Table of density, transverse speed of sound and formation energy for crystals of space group C2/m

The following density, transverse speed of sound and formation energy of 10 crystals of space group C2/m were calculated with SevenNet at the SevenNet-0 level.

<table>
<tr><th>crystal</th><th>density (g/cm³)</th><th>transverse speed of sound (km/s)</th><th>formation energy (eV/atom)</th></tr>
<tr><td>Co3Pd2</td><td>9.952</td><td>1.976</td><td>0.07</td></tr>
<tr><td>HfTi2WC4</td><td>9.703</td><td>3.341</td><td>-0.73</td></tr>
<tr><td>Fe2CoNi3Pd2</td><td>9.562</td><td>2.315</td><td>0.04</td></tr>
<tr><td>Sc3In2N5</td><td>5.969</td><td>3.933</td><td>-1.08</td></tr>
<tr><td>Ge4Te2SeS</td><td>5.598</td><td>2.541</td><td>-0.13</td></tr>
<tr><td>VMoSi4</td><td>5.409</td><td>3.647</td><td>-0.50</td></tr>
<tr><td>Mg3Zn2O5</td><td>4.780</td><td>4.003</td><td>-2.18</td></tr>
<tr><td>Ge2OF5</td><td>4.382</td><td>2.312</td><td>-2.14</td></tr>
<tr><td>Li2AlGaO4</td><td>4.144</td><td>4.102</td><td>-2.37</td></tr>
<tr><td>SrCa4O5</td><td>3.668</td><td>4.181</td><td>-2.93</td></tr>
</table>

The transverse speed of sound of SrCa4O5, 4.181 km/s, is the highest transverse speed of sound listed, while that of Co3Pd2, 1.976 km/s, is the lowest transverse speed of sound. The transverse speed of sound tends to run against the formation energy: a higher formation energy usually comes with a lower transverse speed of sound. The tendency does not hold for VMoSi4 and Ge2OF5. With a higher formation energy (-0.50 eV/atom against -2.14 eV/atom), VMoSi4 still has a higher transverse speed of sound (3.647 km/s against 2.312 km/s).